For 10 crystals that contain hafnium, the density, shear modulus, Debye temperature and volume per atom were calculated with PET-OMAD-S in UPET and are given in the table.

```
crystal            density (g/cm³)  shear modulus (GPa)  elastic Debye temperature (K)  volume per atom (Å³)
HfTiRuN3 (P3m1)              10.18               153.69                         595.44                 10.04
ZrHfTi2MoN5 (Cm)              8.48               117.12                         566.40                 10.41
HfWCN (P3m1)                 14.59               172.59                         510.29                 11.05
Zr2Hf3N5 (Immm)              11.35               148.02                         528.98                 11.53
ZrHf6InN8 (Fm-3m)            12.44               141.21                         493.11                 11.59
Hf3CN2 (P2/m)                13.67               167.94                         509.66                 11.65
HfTi3N2 (Amm2)                7.57               122.58                         567.70                 12.80
Hf3CN (R3m)                  13.25               102.92                         381.83                 14.08
LaHfN2 (R-3m)                10.17                93.89                         416.92                 14.10
Hf2AlC (R-3m)                10.09                81.55                         369.75                 16.29
```

The volume per atom mostly decreases as the Debye temperature increases. This does not hold for HfTi3N2 and HfWCN. The Debye temperature of HfTi3N2 is higher, 567.70 K against 510.29 K, while its volume per atom is larger, 12.80 Å³ against 11.05 Å³. Among the crystals listed, the Debye temperature is highest for HfTiRuN3 at 595.44 K and lowest for Hf2AlC at 369.75 K.